I calculated the density and volume per atom of 8 elemental crystals with revPBE+D4 in the unnamed plane-wave code. The results are in the table.

```
crystal     density (g/cm³)  volume per atom (Å³)
Bi (bcc)              11.54                  30.1
Pb (fcc)              11.26                  30.6
Nb (bcc)               8.59                  18.0
Ge (Cmcm)              6.59                  18.3
As (Pm-3m)             6.55                  19.0
I (Fmmm)               5.81                  36.3
Ti (bcc)               4.63                  17.1
Rb (bcc)               1.51                  93.7
```

For this set, the density and the volume per atom appear unrelated. Dividing the mean atomic mass (in u) by the volume per atom (in Å³) and multiplying by 1.6605 gives the density in g/cm³. Of the crystals in the table, Rb has the largest volume per atom, 93.7 Å³, and Ti the smallest volume per atom, 17.1 Å³.